Table: density of states near the Fermi level and work function for films that contain silicon

We ran LDA+SOC calculations in GPAW on 6 films that contain silicon and collected their density of states near the Fermi level and work function in the table below. Before these calculations, all structures had been relaxed with PBE.

| crystal | film | DOS within 0.2 eV of the Fermi level (states/eV per atom) | work function (eV) |
|---|---|---|---|
| ZrTiSi2(010) | 8 Å, Zr at the surface | 0.65 | 3.60 |
| TiSi(010) | 8 Å, Ti at the surface | 0.89 | 3.84 |
| HfTiSi2(010) | 8 Å, Hf at the surface | 0.63 | 3.85 |
| TiWSi2(010) | 8 Å, W at the surface | 0.70 | 4.57 |
| NiSi2(111) | 13 Å, Si at the surface | 0.33 | 4.75 |
| Ni2PtSi3(111) | 13 Å, Pt at the surface | 0.36 | 5.37 |

There is a rough trend in the table: a higher density of states near the Fermi level mostly comes with a smaller work function. For TiSi(010) and ZrTiSi2(010) the rule breaks down. The density of states near the Fermi level is 0.89 states/eV per atom for TiSi(010) and 0.65 states/eV per atom for ZrTiSi2(010), while the work function is 3.84 eV for TiSi(010) and 3.60 eV for ZrTiSi2(010), so the work function of TiSi(010) is larger.